# Calculated band gap, electron affinity and ionisation energy for films with (110) faces

For 15 films with (110) faces, we calculated the band gap, electron affinity and ionisation energy with LAK, using VASP. The results are collected in the following table. The structures used here come from an earlier relaxation with PBEsol.

| crystal | crystal structure | film | band gap (eV) | electron affinity (eV) | ionisation energy (eV) |
|---|---|---|---|---|---|
| TiC(110) | zinc blende | 8.3 Å | 0.3 | 3.3 | 3.65 |
| YSc4N5(110) | I4/m | 20.4 Å | 0.7 | 3.5 | 4.19 |
| PbSnS2(110) | P4/mmm | 11.8 Å | 1.3 | 2.9 | 4.20 |
| SnS(110) | rock salt | 12.2 Å | 0.9 | 3.5 | 4.40 |
| In2SbAs(110) | – | 9 Å, Sb at the surface | 1.0 | 3.6 | 4.61 |
| GaSb(110) | zinc blende | 10.8 Å | 0.8 | 3.9 | 4.63 |
| LiH(110) | rock salt | 18.3 Å | 3.8 | 0.9 | 4.69 |
| AlN(110) | rock salt | 15.7 Å | 1.7 | 3.0 | 4.70 |
| BeTe(110) | zinc blende | 11.9 Å | 2.2 | 3.2 | 5.39 |
| InN(110) | – | 11 Å, In at the surface | 0.7 | 4.8 | 5.47 |
| LiI(110) | rock salt | 10.5 Å | 4.1 | 1.9 | 5.95 |
| CdS(110) | – | 10 Å, S at the surface | 2.3 | 4.1 | 6.35 |
| NaCl(110) | rock salt | 11.9 Å | 5.1 | 1.5 | 6.68 |
| BN(110) | zinc blende | 6.4 Å | 3.1 | 3.7 | 6.84 |
| TiO2(110) | I4_1/amd | 6.7 Å | 2.7 | 4.1 | 6.87 |

On the whole, a higher ionisation energy tends to come with a larger band gap. This does not hold for InN(110) and PbSnS2(110). The ionisation energy of InN(110) is higher (5.47 eV against 4.20 eV), but its band gap of 0.7 eV is smaller than the 1.3 eV of PbSnS2(110).

Looking at the band gap column, the values range from 0.3 eV for TiC(110) up to 5.1 eV for NaCl(110). The ionisation energy is almost equal for GaSb(110) (4.63 eV) and LiH(110) (4.69 eV). Their band gap differs clearly, with 0.8 eV against 3.8 eV.